**Crystals of three elements: minimum direct gaps**

Please find below the minimum direct gaps of 8 crystals of three elements, which I calculated with HSE03 in VASP. Before these calculations, the structures were relaxed with PBEsol. The mean atomic mass in the table is not a result of the calculations. It follows directly from the formula.

```
crystal      structure  minimum direct gap (eV)  mean atomic mass (u)
ZrTiO4            Cmmm                      3.5                 33.85
Hf3Si3N8           P-6                      3.3                 52.27
SrSnO3            Imma                      3.3                 50.87
Ti3SiO8           P2/m                      2.8                 24.97
BaBeTe2           P3m1                      1.6                100.39
Cd2SeS           P-4m2                      1.6                 83.96
Ga3As2P           P3m1                      1.5                 65.00
LuNiSb    half-Heusler                      1.4                118.47
```

The minimum direct gap is largest for ZrTiO4 and smallest for LuNiSb, at 3.5 eV and 1.4 eV. The minimum direct gap and the mean atomic mass tend to move in opposite directions: crystals with a larger minimum direct gap mostly show a lower mean atomic mass. This does not hold for Hf3Si3N8 and Ti3SiO8. The minimum direct gap of Hf3Si3N8 is larger, at 3.3 eV against 2.8 eV, but its mean atomic mass is higher, at 52.27 u against 24.97 u. Averaged over the 3 crystals that contain oxygen, the minimum direct gap is 3.2 eV. For the remaining crystals it is 1.9 eV.